# Results for crystals that contain carbon: formation energy and mean nearest-neighbour distance

This page collects calculated formation energy and mean nearest-neighbour distance for 10 crystals that contain carbon. The calculations used PBEsol as implemented in GPAW 26.7.0.

```
crystal             formation energy (eV/atom)  mean nearest-neighbour distance (Å)
ZrTiC2 (C2/m)                          -0.8559                                2.215
TaNb3C4 (Pm-3m)                        -0.6509                                2.222
ScAl3C3 (P6_3/mmc)                     -0.3719                                2.061
Si4GePb2C5 (Cm)                         0.5215                                1.991
TaNbC2 (Pmm2)                          -0.2322                                2.253
SiCO4 (P321)                           -1.6661                                1.480
TaNb2CN2 (P3m1)                        -1.0159                                2.212
NaC (I4_1/acd)                          0.2926                                1.924
Ta2VMoC4 (C2/m)                        -0.4293                                2.148
Si11C (P3m1)                            0.1670                                2.238
```

Across the table the formation energy ranges from -1.6661 eV/atom for SiCO4 to 0.5215 eV/atom for Si4GePb2C5. The mean nearest-neighbour distance and the formation energy show no clear relation in this table. TaNb2CN2 and Si11C are almost equal in mean nearest-neighbour distance, 2.212 Å and 2.238 Å, while the formation energy is -1.0159 eV/atom for TaNb2CN2 and 0.1670 eV/atom for Si11C.